### Worked example: ionisation energy and electron affinity of films that contain oxygen

The ionisation energy and electron affinity of 6 films that contain oxygen appear in the table that follows. They come from calculations with revPBE+D3(BJ), carried out in GPAW. It should be borne in mind that the atomic positions and cell shapes come from a prior relaxation with PBEsol.

| crystal | crystal structure | film | ionisation energy (eV) | electron affinity (eV) |
|---|---|---|---|---|
| SiGeO4(100) | P-42_1m | 8.6 Å | 8.3 | 5.2 |
| AlGaO3(10-11) | R-3 | 16.1 Å | 6.9 | 4.0 |
| Mg5Zn5Se6O4(11-20) | – | 10 Å, O at the surface | 5.2 | 3.4 |
| Bi2SeO2(101) | I4/mmm | 7.4 Å | 4.4 | 2.6 |
| MgZnO2(010) | Pmmn | 8.5 Å | 5.1 | 2.7 |
| GaInCu2O4(10-10) | P-3m1 | 8.2 Å | 4.8 | 4.4 |

No crystal in the table exceeds the ionisation energy of SiGeO4(100), which is 8.3 eV, and none falls below that of Bi2SeO2(101), which is 4.4 eV. Crystals with a larger electron affinity tend, on the whole, to have a higher ionisation energy as well. This does not hold for every pair. Although the electron affinity of GaInCu2O4(10-10) (4.4 eV) is larger than that of Mg5Zn5Se6O4(11-20) (3.4 eV), the ionisation energy of GaInCu2O4(10-10) is lower: 4.8 eV against 5.2 eV.